### Change in volume per atom and maximum gap near the Fermi level for point defects in crystals that contain gallium

The table below lists the change in volume per atom and maximum gap near the Fermi level of 13 point defects in crystals that contain gallium, calculated with r2SCAN in the unnamed plane-wave code.

```
crystal     crystal structure                      defect  change in volume (%)  max. gap near the Fermi level (eV)
GaInTe2                I4/mcm  Ni-doped, cell of 32 atoms                 -3.19                                 0.3
GaInO3               P6_3/mmc                    12.5% Al                 -0.70                                 2.3
GaAlSb2                   R3m  Zn-doped, cell of 28 atoms                 -0.47                                 0.6
GaInAsP            I2_12_12_1                      25% Cd                 -0.33                                 0.9
Ga4GeSb2Se              I-42m  Sn-doped, cell of 40 atoms                 -0.01                                 0.2
GaAlN2                   P3m1  Zn-doped, cell of 32 atoms                  0.25                                 3.0
GaCuTe2                 I-42d  Ag-doped, cell of 40 atoms                  1.20                                 0.7
AlGa3In4N8                 Cm  Pb-doped, cell of 32 atoms                  1.43                                 0.5
GaAgO2                   R-3m                    14.3% Hg                  1.44                                 0.5
NbGaO4                   C2/m  Sn-doped, cell of 36 atoms                  2.09                                 3.7
Ga3In4AsP6                 Cm  Sn-doped, cell of 28 atoms                  2.50                                 0.7
GaCuSe2                 I-42d  Cd-doped, cell of 40 atoms                  2.87                                 0.4
GaN                  wurtzite                    12.5% Au                  3.76                                 1.1
```

For change in volume per atom, the extremes are GaN with 12.5% Au with 3.76 % and Ni-doped GaInTe2 with -3.19 %. Between maximum gap near the Fermi level and change in volume per atom, the table shows no evident trend.